For 7 point defects in crystals that contain selenium, maximum shift of a host atom, maximum gap near the Fermi level and outward shift of the neighbours were calculated with PBEsol, using VASP. The results are collected below.

```
crystal      crystal structure                                                       defect  max. shift of a host atom (Å)  max. gap near the Fermi level (eV)  mean outward shift of neighbours (Å)
RbLiSe                  P4/nmm                          Li-on-Se antisite, cell of 24 atoms                          0.209                                0.89                                 0.163
Na2Li2TeSe                 R3m                                 Te vacancy, cell of 23 atoms                          0.591                                0.75                                -0.068
Mg2TeSe                 Pmn2_1         Mg vacancy (next to 1 Se and 3 Te), cell of 31 atoms                          0.767                                0.75                                -0.354
Zn6TeSeS4                 P3m1                   Zn vacancy (site 4 of 6), cell of 35 atoms                          0.302                                0.54                                -0.257
Ga2CuAgSe4                 I-4                                 Cu vacancy, cell of 31 atoms                          0.148                                0.46                                -0.123
Pt2SnSe3S3                   –            Se vacancy (site 3 of 3), sheet, cell of 26 atoms                          0.199                                0.40                                 0.051
ZnCd5Te3Se3                 Cm  Se-on-Te antisite (next to 3 Cd and 1 Zn), cell of 36 atoms                          0.159                                0.36                                -0.130
```

The maximum gap near the Fermi level ranges from 0.36 eV for the Se-on-Te antisite in ZnCd5Te3Se3 to 0.89 eV for the Li-on-Se antisite in RbLiSe. Most crystals with a larger maximum gap near the Fermi level also have a larger maximum shift of a host atom, with some exceptions. The trend does not always hold. The Li-on-Se antisite in RbLiSe has a larger maximum gap near the Fermi level than the Te vacancy in Na2Li2TeSe (0.89 eV against 0.75 eV), yet its maximum shift of a host atom is smaller: 0.209 Å compared with 0.591 Å.